### Formation energy and mean nearest-neighbour distance of crystals that contain tantalum

I run SevenNet-0+D3(BJ) calculations in SevenNet 0.13.0 for 16 crystals that contain tantalum, and the table shows the resulting formation energy and mean nearest-neighbour distance.

| crystal | structure | formation energy (eV/atom) | mean nearest-neighbour distance (Å) |
|---|---|---|---|
| TaAsO5 | Pnma | -2.054 | 1.7555 |
| Ta3NbAs4O20 | Pm | -2.007 | 1.7562 |
| TaNb5O15 | P1 | -2.548 | 1.9302 |
| LiTaO3 | R3c | -2.795 | 1.9470 |
| LiTaO3 | R-3 | -2.745 | 1.9591 |
| TaSbF8 | P2/m | -2.702 | 1.9597 |
| LiTaO3 | R-3c | -2.779 | 1.9687 |
| YTaO4 | C2/c | -3.347 | 1.9740 |
| SrHfTaNbO8 | Cm | -3.006 | 1.9782 |
| SrHfTa2O8 | Cm | -3.099 | 1.9824 |
| TaNbBi2O8 | P2 | -2.223 | 2.0105 |
| Na2TaNbO6 | R3 | -2.610 | 2.0194 |
| BaTaNO2 | P4mm | -2.450 | 2.1479 |
| Sr2TaInO6 | Fm-3m | -2.768 | 2.1796 |
| KTaO2 | P6_3/mmc | -2.189 | 2.2843 |
| TaNbSb2 | Pc | -0.055 | 2.7757 |

The formation energy is highest for TaNbSb2, at -0.055 eV/atom, and lowest for YTaO4, at -3.347 eV/atom. The mean nearest-neighbour distance tells you little about the formation energy here. The two show no clear link in this table.